**Crystals of four elements: mean nearest-neighbour distance and band gap**

For 13 crystals of four elements, we calculated the mean nearest-neighbour distance and band gap with HISS in the unnamed plane-wave code, and the results are listed in the table. Calculations of this kind do not show whether all of these crystals can be made. Some of them exist only on paper.

| crystal | structure | mean nearest-neighbour distance (Å) | band gap (eV) |
|---|---|---|---|
| SrCaGe2O6 | P4/mmm | 2.0240 | 3.8 |
| Al3BAs2P2 | Fmm2 | 2.1727 | 1.9 |
| ZrTiSi3Ge | C2 | 2.5966 | 0.0 |
| NiCuPd2Sn4 | C2/m | 2.5965 | 0.0 |
| AlGaIn2Se4 | I-42m | 2.5875 | 0.3 |
| Ga6SbAs4P | P3m1 | 2.4402 | 0.7 |
| ZnAg2SnS4 | I-4 | 2.4044 | 2.3 |
| HfTi2AlN | Cmcm | 2.2410 | 0.0 |
| SrCuSeF | P4/nmm | 2.4994 | 3.0 |
| ZrTiV2O8 | P1 | 1.8349 | 3.5 |
| GdYSc2O6 | Pmn2_1 | 2.1145 | 7.2 |
| CdGeAsP | I2_12_12_1 | 2.4130 | 1.6 |
| BaSrHf2O6 | Imm2 | 2.1875 | 6.3 |

Here mean nearest-neighbour distance and band gap tend to go in opposite directions: where the mean nearest-neighbour distance is larger, the band gap is mostly smaller. SrCuSeF and HfTi2AlN run against this: SrCuSeF has the larger mean nearest-neighbour distance (2.4994 Å against 2.2410 Å), yet its band gap is larger (3.0 eV against 0.0 eV). The largest mean nearest-neighbour distance in the table belongs to ZrTiSi3Ge, at 2.5966 Å, and the smallest to ZrTiV2O8, at 1.8349 Å.